Log entry: mean nearest-neighbour distance, minimum direct gap and effective hole mass of crystals of space group C2/m

Here are mean nearest-neighbour distance, minimum direct gap and effective hole mass for 14 crystals of space group C2/m. All values come from r2SCAN+D3(BJ) calculations run in the unnamed code.

| crystal | mean nearest-neighbour distance (Å) | minimum direct gap (eV) | hole mass (mₑ) |
|---|---|---|---|
| Bi4Sb2Te9 | 3.055 | 0.6 | 0.183 |
| HfSeS | 2.582 | 0.9 | 0.283 |
| Ge3As2P | 2.393 | 0.8 | 0.316 |
| ZrHf2Te2S4 | 2.611 | 1.1 | 0.323 |
| Y3Sc4N7 | 2.260 | 1.0 | 0.369 |
| TiGeTe6 | 2.784 | 0.5 | 0.397 |
| SnSeS | 2.620 | 1.4 | 0.494 |
| BiSbSe3 | 2.680 | 0.7 | 0.565 |
| InSbS | 2.625 | 1.6 | 0.598 |
| KTi2BiO6 | 1.969 | 2.9 | 0.681 |
| KHf2BiO6 | 2.082 | 3.7 | 0.723 |
| KZr2BiO6 | 2.094 | 3.6 | 0.726 |
| Al2Se5 | 2.411 | 1.8 | 0.815 |
| AlCl3 | 2.321 | 5.9 | 1.545 |

On the whole, crystals with a larger effective hole mass also have a larger minimum direct gap, though not every pair follows this. Compare TiGeTe6 with HfSeS: effective hole mass is 0.397 mₑ and 0.283 mₑ, minimum direct gap is 0.5 eV and 0.9 eV. So TiGeTe6 has the larger effective hole mass but the smaller minimum direct gap. BiSbSe3 and ZrHf2Te2S4 are another exception: BiSbSe3 has the larger effective hole mass (0.565 mₑ against 0.323 mₑ), yet its minimum direct gap is smaller than that of ZrHf2Te2S4 (0.7 eV against 1.1 eV). On average, the minimum direct gap is 3.4 eV for the 3 crystals that contain potassium and 1.5 eV for the others. Of all crystals in the table, AlCl3 has the largest minimum direct gap (5.9 eV) and TiGeTe6 the smallest minimum direct gap (0.5 eV).